## Calculated estimated Vickers hardness, elastic constant C11, Grüneisen parameter and elastic constant C44 of crystals of space group P3m1

The table that follows reports the estimated Vickers hardness, elastic constant C11, Grüneisen parameter and elastic constant C44 of 11 crystals of space group P3m1, each calculated with PET-OMAD-S in UPET 0.3.1.

\begin{tabular}{lrrrr}
\hline
crystal & estimated Vickers hardness (GPa) & C11 (GPa) & Grüneisen parameter at 300 K & C44 (GPa) \\
\hline
Al2GaSb2P & 4.5 & 102 & 0.496 & 26.1 \\
Si2Ge & 7.2 & 151 & 0.430 & 42.5 \\
AlGa2SbP2 & 5.4 & 119 & 0.446 & 32.4 \\
AlIn3P4 & 4.8 & 114 & 0.627 & 27.3 \\
InAlSb2 & 3.3 & 75 & 0.231 & 19.8 \\
Al2InSbP2 & 4.1 & 98 & 0.546 & 26.1 \\
In2AsP & 4.1 & 96 & 0.651 & 23.6 \\
Si2Sn & 5.0 & 114 & 0.416 & 28.6 \\
Al2GaSb3 & 4.2 & 91 & 0.452 & 24.2 \\
Ga2BAs3 & 7.0 & 141 & 0.810 & 41.4 \\
Al2BP3 & 7.8 & 160 & 0.478 & 45.9 \\
\hline
\end{tabular}

Crystals with a higher elastic constant C44 tend to have a higher elastic constant C11 as well. The trend does not hold for Al2GaSb3 and In2AsP. Although the elastic constant C44 of Al2GaSb3, 24.2 GPa, is higher than that of In2AsP, 23.6 GPa, its elastic constant C11 is lower, at 91 GPa against 96 GPa. The elastic constant C44 ranges from 19.8 GPa for InAlSb2 up to 45.9 GPa for Al2BP3.